The following 15 crystals of space group Pmmm were calculated with PBEsol. The program was the unnamed code. The table shows their mean nearest-neighbour distance, Young's modulus and longitudinal speed of sound.

```
crystal       mean nearest-neighbour distance (Å)  Young's modulus (GPa)  longitudinal speed of sound (km/s)
VWB4                                        1.926                    500                                7.94
Ti3NbN4                                     2.103                    492                                9.54
BaSrHfTiO6                                  2.153                    263                                6.75
Sc3AlN4                                     2.156                    394                               10.10
ZrHfTi2N4                                   2.185                    441                                7.92
Sc3GaN4                                     2.187                    348                                8.95
Al4CoNi2Cu                                  2.473                    195                                6.62
Al4CoNi2Rh                                  2.479                    218                                6.67
VNi4Mo                                      2.486                    270                                6.46
MnAlNiRh                                    2.528                    197                                6.02
CoNiW2                                      2.617                    347                                5.49
Ni5Cu4Pd3Sn4                                2.652                    140                                4.82
MnInNiRh                                    2.655                    183                                5.17
Cu2AuPd6Sn3                                 2.753                    135                                4.45
AgPtW3Mo3                                   2.779                    314                                5.35
```

A trend is visible. Crystals with a higher longitudinal speed of sound mostly show a higher Young's modulus. Compare Al4CoNi2Cu and AgPtW3Mo3. The longitudinal speed of sound of Al4CoNi2Cu is higher, at 6.62 km/s against 5.35 km/s. Yet its Young's modulus is lower: 195 GPa against 314 GPa. Another exception appears when Al4CoNi2Rh is compared with CoNiW2. Al4CoNi2Rh has a higher longitudinal speed of sound (6.67 km/s against 5.49 km/s). Its Young's modulus is still lower (218 GPa against 347 GPa).